Table of distance to the site's neighbours and maximum atomic spin moment for point defects in crystals that contain silicon

For 9 point defects in crystals that contain silicon, the distance to the site's neighbours and maximum atomic spin moment were calculated with PBE in Quantum ESPRESSO 7.5 and collected in the table below.

<table>
<tr><th>crystal</th><th>crystal structure</th><th>defect</th><th>mean distance to neighbours (Å)</th><th>max. spin moment of an atom (μB)</th></tr>
<tr><td>V3Si</td><td>Pm-3n</td><td>12.5% As</td><td>2.657</td><td>0.003</td></tr>
<tr><td>LaFeSi</td><td>P4/nmm</td><td>Cr-doped, cell of 24 atoms</td><td>2.434</td><td>2.190</td></tr>
<tr><td>Si3N4</td><td>I-43d</td><td>16.7% Al</td><td>1.850</td><td>0.101</td></tr>
<tr><td>SiO2</td><td>C2</td><td>Sb-doped, cell of 24 atoms</td><td>2.010</td><td>0.197</td></tr>
<tr><td>Hf3Si3N8</td><td>R3</td><td>12.5% C</td><td>1.909</td><td>0.423</td></tr>
<tr><td>Si2GeN4</td><td>I-42d</td><td>V-doped, cell of 28 atoms</td><td>1.885</td><td>0.736</td></tr>
<tr><td>Si3GeSn2N8</td><td>Pm</td><td>12.5% C</td><td>1.957</td><td>0.426</td></tr>
<tr><td>HfSi2SnO8</td><td>I-4m2</td><td>Sb-doped, cell of 48 atoms</td><td>2.259</td><td>0.181</td></tr>
<tr><td>Si3Ge3N8</td><td>C2</td><td>Al-doped, cell of 28 atoms</td><td>1.891</td><td>0.067</td></tr>
</table>

Of the crystals listed, V3Si with 12.5% As had the largest distance to the site's neighbours, 2.657 Å, and Si3N4 with 16.7% Al had the smallest distance to the site's neighbours, 1.850 Å. Sorting the crystals by maximum atomic spin moment left their values of distance to the site's neighbours without any clear pattern. Divided into the 5 crystals that contain nitrogen and the remaining ones, the table gave mean values of distance to the site's neighbours of 1.898 Å and 2.340 Å.